This table holds calculated maximum zone-centre phonon frequency without LO shift, minimum optical phonon frequency and electronic permittivity for 16 crystals of three elements. I ran the calculations in the unnamed plane-wave code at the r2SCAN+D3(BJ)-ATM level.

| crystal | structure | max. phonon at Γ, no LO shift (cm⁻¹) | min. optical phonon at Γ (cm⁻¹) | electronic relative permittivity |
|---|---|---|---|---|
| Mg3ZnTe4 | P-43m | 280.0 | 56.49 | 5.57 |
| Au2BrCl | I4_1md | 303.2 | 27.59 | 5.07 |
| WMoSe4 | P-6m2 | 354.7 | 22.04 | 12.20 |
| MgSiAs2 | I-42d | 397.8 | 84.43 | 8.65 |
| WSeS | Pm | 424.5 | 21.43 | 11.13 |
| AlCuS2 | P6_3/mmc | 509.8 | 22.99 | 6.32 |
| Sr2TiO4 | I4/mmm | 568.9 | 119.78 | 4.55 |
| Sc3InN4 | Pmm2 | 616.2 | 82.44 | 6.70 |
| YAuO2 | R-3m | 663.4 | 96.07 | 5.15 |
| HfTiO4 | I-4m2 | 688.4 | -122.19 | 4.94 |
| Hf3Ge3N8 | Imm2 | 887.0 | 83.04 | 7.77 |
| LiTaO3 | R3c | 921.1 | 146.13 | 4.64 |
| HfSnO4 | F-43m | 978.3 | -29.24 | 2.20 |
| HfGeO4 | F-43m | 1037.1 | -32.37 | 2.21 |
| ZnCO3 | R-3c | 1420.3 | 154.89 | 3.24 |
| CaCO3 | R-3c | 1447.3 | 92.78 | 2.63 |

I find that a higher maximum zone-centre phonon frequency without LO shift usually goes with a lower electronic permittivity here. One deviation concerns Hf3Ge3N8 and Au2BrCl: with 887.0 cm⁻¹ against 303.2 cm⁻¹, Hf3Ge3N8 has the higher maximum zone-centre phonon frequency without LO shift, yet its electronic permittivity, 7.77, is higher than the 5.07 of Au2BrCl. The tendency likewise fails for WSeS and Mg3ZnTe4. With 424.5 cm⁻¹, WSeS has the higher maximum zone-centre phonon frequency without LO shift of the two (Mg3ZnTe4: 280.0 cm⁻¹), and still its electronic permittivity of 11.13 is higher than the 5.57 of Mg3ZnTe4. No crystal here has an electronic permittivity above that of WMoSe4 (12.20) or below that of HfSnO4 (2.20). Averaged over the 8 crystals that contain oxygen, the electronic permittivity is 3.70. For the rest it is 7.93. A negative value among the phonon frequencies below marks an imaginary frequency, and a structure with such a mode is not stable in this form.